Using LDA as implemented in VASP, we computed the net spin moment per atom and density of 16 crystals that contain arsenic, and the table shows them side by side.

| crystal | structure | net moment per atom (μB) | density (g/cm³) |
|---|---|---|---|
| Cs2FeAsI | Ima2 | 0.410 | 5.05 |
| SrMn2As2 | P-3m1 | 0.728 | 6.18 |
| Fe4As | Pm-3m | 1.850 | 6.64 |
| Cr2As | P4/nmm | 0.000 | 8.06 |
| NdFeAsO | P4/nmm | 0.705 | 8.09 |
| Mn2As | P4/nmm | 0.000 | 8.40 |
| TbAs | rock salt | 2.985 | 8.42 |
| Eu4InAg3As4 | P-6m2 | 2.293 | 8.42 |
| CrCoAs | P4/nmm | 0.618 | 8.56 |
| CrNiAs | P-62m | 0.419 | 8.61 |
| DyAs | R-3m | 0.000 | 8.61 |
| DyAs | rock salt | 2.449 | 8.63 |
| MnCoAs | P4/nmm | 0.955 | 8.68 |
| Fe2As | P4/nmm | 0.000 | 8.75 |
| ErAs | rock salt | 1.347 | 8.86 |
| CoWAs | P4/nmm | 0.051 | 13.48 |

There is no obvious trend linking density to net spin moment per atom among these crystals.

Whether every crystal here can actually be made is a question these calculations cannot answer, and some are known only on paper.